In the table I have put together the density and volume per atom of 14 crystals of three elements. I calculated every value myself in SIESTA at the PBE level.

```
crystal           density (g/cm³)  volume per atom (Å³)
MgCuP (Pnma)                4.373                 15.04
CuScO2 (P-6m2)              4.653                 12.54
SiGe4Sn (P2_1)              4.747                 25.49
AlBSb2 (P-4m2)              4.814                 24.26
ScCoO3 (R-3c)               5.224                  9.66
InAlN2 (I-42d)              5.347                 13.19
TaNbO5 (Pmm2)               5.902                 14.22
AlInO3 (R3c)                5.958                 10.58
CaRh2P2 (I4/mmm)            6.373                 16.04
ZrGeN2 (P4/mmm)             6.433                 12.38
VMo3P4 (Pmm2)               6.687                 14.36
ZrHfGe2 (Pmmm)              8.884                 19.39
Ni2CuSn (P4/mmm)            9.060                 13.73
PdRu3Ge4 (Pm)               9.315                 15.60
```

Comparing the density with the volume per atom, I did not see a consistent pattern in these crystals. I used the relation that density equals mean atomic mass over volume per atom. For masses in u and volumes in Å³, the factor 1.6605 converts this to g/cm³. For the 4 crystals that contain oxygen, I got a mean volume per atom of 11.75 Å³, compared with 16.95 Å³ for all other crystals in the table. The volume per atom ranges from 9.66 Å³ for ScCoO3 to 25.49 Å³ for SiGe4Sn. PBE usually gives volumes slightly larger than measured ones, and so densities that are slightly too low.